Density of states near the Fermi level and maximum atomic spin moment of point defects in crystals that contain vanadium

For 12 point defects in crystals that contain vanadium, the table gives the density of states near the Fermi level and maximum atomic spin moment as calculated with LDA in SIESTA. Before these calculations, the structures had been relaxed with another method, PBEsol.

```
crystal   crystal structure                              defect  DOS within 0.4 eV of the Fermi level (states/eV per atom)  max. spin moment of an atom (μB)
VClO                      –  V vacancy, sheet, cell of 23 atoms                                                      0.699                               1.6
VSe2                      –   Sb-doped, sheet, cell of 36 atoms                                                      0.636                               0.6
VMnO4                  Cmmm  Mn-on-V antisite, cell of 24 atoms                                                      0.481                               2.5
Mg2VO4               spinel          Cr-doped, cell of 28 atoms                                                      0.357                               2.0
ZrVCoSi2              I-4m2                              10% Ge                                                      0.977                               0.8
VFe2N3                 P3m1          Mn-doped, cell of 24 atoms                                                      0.740                               1.0
TiVSi4                 Amm2          Mn-doped, cell of 36 atoms                                                      0.500                               1.0
Hf2TiVO8               P2/m  V-on-Hf antisite, cell of 24 atoms                                                      0.303                               1.0
NbVO4                  Imm2    O interstitial, cell of 25 atoms                                                      0.381                               1.3
NbVIr2O8               Pmmm          Cl-doped, cell of 24 atoms                                                      0.446                               0.7
HfTiVN3                P3m1        Hf vacancy, cell of 23 atoms                                                      0.389                               0.0
VWN2                  P-6m2                            11.1% Co                                                      0.451                               1.2
```

ZrVCoSi2 with 10% Ge has the highest density of states near the Fermi level in the table, 0.977 states/eV per atom, and the V-on-Hf antisite in Hf2TiVO8 the lowest, 0.303 states/eV per atom. Comparing the density of states near the Fermi level with the maximum atomic spin moment does not reveal any clear pattern here.